# Maximum gap near the Fermi level, change in volume per atom and distance to the site's neighbours of point defects in crystals that contain phosphorus

Ran 7 point defects in crystals that contain phosphorus in the unnamed code with PBEsol. The table lists the resulting maximum gap near the Fermi level, change in volume per atom and distance to the site's neighbours.

\begin{tabular}{lrrrrr}
\hline
crystal & crystal structure & defect & max. gap near the Fermi level (eV) & change in volume (\%) & mean distance to neighbours (Å) \\
\hline
Al5GaAs2P4 & P3m1 & In-doped, cell of 48 atoms & 0.91 & 0.936 & 2.5367 \\
GaIn2P3 & Imm2 & Zn-doped, cell of 30 atoms & 0.86 & -0.332 & 2.3610 \\
Al3SbAsP & Cm & Te-doped, cell of 36 atoms & 0.82 & -0.386 & 2.7150 \\
BaLiP & P-62m & Ge-doped, cell of 27 atoms & 0.73 & 0.916 & 3.0179 \\
Ga3CuP2Se2 & P-4m2 & 25\% Si & 0.60 & 1.178 & 2.3615 \\
AlGaP2Se8 & C2 & 6.25\% Cl & 0.45 & 1.712 & 2.5489 \\
Ga5As3P2 & R3m & Bi-doped, cell of 40 atoms & 0.36 & 1.778 & 2.6063 \\
\hline
\end{tabular}

Where the change in volume per atom is larger, the maximum gap near the Fermi level is mostly smaller. One case that does not fit: In-doped Al5GaAs2P4 against Te-doped Al3SbAsP. The change in volume per atom of In-doped Al5GaAs2P4 is larger (0.936 % against -0.386 %). Its maximum gap near the Fermi level is larger (0.91 eV against 0.82 eV). For maximum gap near the Fermi level, In-doped Al5GaAs2P4 is at the top with 0.91 eV and Bi-doped Ga5As3P2 at the bottom with 0.36 eV.